# Crystals of four elements: calculated mean nearest-neighbour distance, density and formation energy

For 16 crystals of four elements, the mean nearest-neighbour distance, density and formation energy were calculated with MACE-MPA-0, using MACE. The results are given in the table below. The mean atomic mass is given by the formula of each crystal and does not come from the calculations.

```
crystal      structure  mean nearest-neighbour distance (Å)  density (g/cm³)  formation energy (eV/atom)  mean atomic mass (u)
ZrTiTaV           Pmm2                               2.7605             8.63                       0.153                  92.7
CoCu2AuSn4        P2/m                               2.6457             8.97                      -0.052                 107.2
TaAl3Co6Ni2       Pmm2                               2.4724             8.47                      -0.256                  61.1
Fe6Ni2AsP3          Pm                               2.2297             7.62                      -0.371                  51.7
TaCrWN3           P3m1                               2.1214            12.84                      -0.548                  76.5
AlGaIn2Se6          Cm                               2.5572             5.22                      -0.559                  80.0
La2GaAgAu4        R-3m                               2.9420            11.20                      -0.628                 155.4
HfAlCN             R3m                               2.1793             8.87                      -0.873                  57.9
Ti2Cr2CN3         Cmmm                               2.0092             6.02                      -0.977                  31.7
Y2SbTe2S         P-3m1                               2.9727             5.87                      -1.040                  97.8
Sr2TaAlS6         C2/m                               2.5284             4.37                      -1.363                  57.6
Si2SnCO8          Cmmm                               1.6946             4.65                      -1.466                  26.2
MgZnGe2O4           Cm                               1.9736             4.59                      -1.563                  37.4
TaGeSn2O8        I-42m                               1.9672             7.55                      -2.013                  51.6
Zr2TlSbO6         Amm2                               2.1200             6.64                      -2.515                  60.5
Sr3Hf2NbO9      P4/mmm                               2.2266             6.77                      -3.318                  57.1
```

Of all crystals listed, Y2SbTe2S has the largest mean nearest-neighbour distance (2.9727 Å), while Si2SnCO8 has the smallest (1.6946 Å). In most cases, the crystals with a larger mean nearest-neighbour distance are also those with a higher mean atomic mass. The tendency does not hold for every pair. For Fe6Ni2AsP3, the mean nearest-neighbour distance is larger than for Zr2TlSbO6 (2.2297 Å and 2.1200 Å), but the mean atomic mass is lower (51.7 u and 60.5 u). For La2GaAgAu4 and Y2SbTe2S, the mean nearest-neighbour distance is nearly equal (2.9420 Å and 2.9727 Å), while the mean atomic mass differs markedly (155.4 u and 97.8 u).